Crystals that contain tungsten: formation energy, mean nearest-neighbour distance and density

Here we compare 10 crystals that contain tungsten. We calculate their formation energy, mean nearest-neighbour distance and density with PBEsol, using VASP. The formula fixes the mean atomic mass, so no calculation enters it. These calculations do not show which of the crystals can actually be made, and some are known only on paper.

```
crystal     structure  formation energy (eV/atom)  mean nearest-neighbour distance (Å)  mean atomic mass (u)  density (g/cm³)
V3WN4           P-3m1                       -1.13                                2.064                    49            9.258
Ta2W3Mo          Cmm2                       -0.04                                2.724                   168           17.219
In3W            Fm-3m                        0.88                                2.992                   132           10.635
Hf3WO8           Amm2                       -3.07                                2.066                    71           11.156
WMo3N4           C2/m                       -0.58                                2.158                    66           11.127
AlW6SiC4        P-6m2                        0.10                                2.220                   101           13.800
Al3W2MoO12       C2/m                       -2.55                                1.896                    41            6.805
ZrHfW2C2         P3m1                       -0.43                                2.176                   110           13.120
WPbO5            I4mm                       -1.38                                1.871                    67            5.569
W3MoO12            P4                       -2.16                                1.827                    52            6.443
```

We find the largest mean nearest-neighbour distance for In3W, at 2.992 Å, and the smallest mean nearest-neighbour distance for W3MoO12, at 1.827 Å. Where the mean nearest-neighbour distance is larger, the formation energy tends to be higher too. The tendency fails for Hf3WO8 against WPbO5: the mean nearest-neighbour distance of Hf3WO8 is larger (2.066 Å versus 1.871 Å), and still its formation energy is lower (-3.07 eV/atom versus -1.38 eV/atom). Compare V3WN4 and Hf3WO8. Their mean nearest-neighbour distance nearly matches (2.064 Å, 2.066 Å), while the formation energy clearly differs (-1.13 eV/atom, -3.07 eV/atom).